Net spin moment per atom, density, formation energy and volume per atom of crystals of four elements

In the following table, 9 crystals of four elements are compared by their net spin moment per atom, density, formation energy and volume per atom. These values come from calculations with PBEsol in VASP 6.6.1.

| crystal | net moment per atom (μB) | density (g/cm³) | formation energy (eV/atom) | volume per atom (Å³) |
|---|---|---|---|---|
| Fe5Co3NiPt (P4mm) | 1.9 | 10.30 | -0.02 | 11.4 |
| Mn4Co8PbSb3 (Pm-3m) | 1.4 | 9.97 | -0.02 | 13.2 |
| MnFe2Ni5Pt4 (Pmmm) | 1.2 | 13.81 | -0.19 | 12.4 |
| Fe2NClF2 (Pmmm) | 0.7 | 4.72 | -0.92 | 11.7 |
| La2MnSiO6 (P4/mmm) | 0.3 | 6.90 | -2.86 | 11.0 |
| GaIn2FeS6 (P-6m2) | 0.3 | 4.59 | -0.45 | 19.8 |
| KLiVF6 (F-43m) | 0.1 | 2.94 | -2.93 | 13.3 |
| Zr2Ni3Pb2O8 (I4/mmm) | 0.0 | 7.24 | -1.67 | 13.8 |
| CaMnZnO4 (I4mm) | 0.0 | 4.96 | -1.91 | 10.7 |

If the table is split, the 4 crystals that contain iron give a mean formation energy of -0.40 eV/atom, and the remaining crystals give -1.88 eV/atom. When the crystals are compared, those with a higher formation energy usually also show a larger net spin moment per atom, though there may be exceptions. Zr2Ni3Pb2O8 departs from this tendency: its formation energy is higher than that of La2MnSiO6 (-1.67 eV/atom against -2.86 eV/atom), yet its net spin moment per atom is smaller (0.0 μB against 0.3 μB).

The calculations describe the crystals as they would be, but they do not show whether all of them can be made. Some exist only on paper.